The following table collects estimated Vickers hardness, bulk modulus and longitudinal speed of sound for 12 crystals that contain arsenic. These are calculated values, obtained with PET-MAD-S 1.6 using UPET 0.3.1. Unlike the other columns, the mean atomic mass does not come from the calculations but from the formula of each crystal.

```
crystal	structure	estimated Vickers hardness (GPa)	bulk modulus (GPa)	longitudinal speed of sound (km/s)	mean atomic mass (u)
AlB2As3	I-4m2	11.7	98.8	6.64	45.56
Ga2InAsN2	Imm2	6.5	117.2	5.31	59.53
Al5As3P2	Imm2	6.5	72.1	6.36	42.16
Al2GaAs2P	P1	6.3	70.0	5.74	50.75
GaAs	wurtzite	6.1	63.5	4.72	72.32
Al2Ga2SbAs3	P3m1	5.6	62.8	4.94	67.49
Al4SbAs3	Pmm2	5.5	62.1	5.36	56.81
Al4Sb2AsP	Cm	5.3	60.6	5.35	57.17
Ga3InSb2As2	Fmm2	4.7	53.1	4.16	89.67
Ga2In2SbAs3	Pmm2	4.5	54.4	4.15	89.45
In6AsP5	C222	4.3	62.9	4.56	76.56
In3SbAsN	Cm	3.9	62.5	3.99	92.52
```

There is a tendency in the table for the bulk modulus to be higher where the estimated Vickers hardness is higher. Al4SbAs3 and In6AsP5 are one example that goes against this tendency. Al4SbAs3 has the higher estimated Vickers hardness (5.5 GPa against 4.3 GPa), but its bulk modulus is lower: 62.1 GPa against 62.9 GPa. The tendency does not hold for Ga3InSb2As2 and In3SbAsN either. Of the two, Ga3InSb2As2 has the higher estimated Vickers hardness, 4.7 GPa against 3.9 GPa for In3SbAsN, while its bulk modulus, 53.1 GPa, is lower than the 62.5 GPa found for In3SbAsN. The bulk modulus ranges from 53.1 GPa for Ga3InSb2As2 to 117.2 GPa for Ga2InAsN2. Calculations of this kind do not tell us whether all of these crystals can actually be made, and some of them exist only on paper.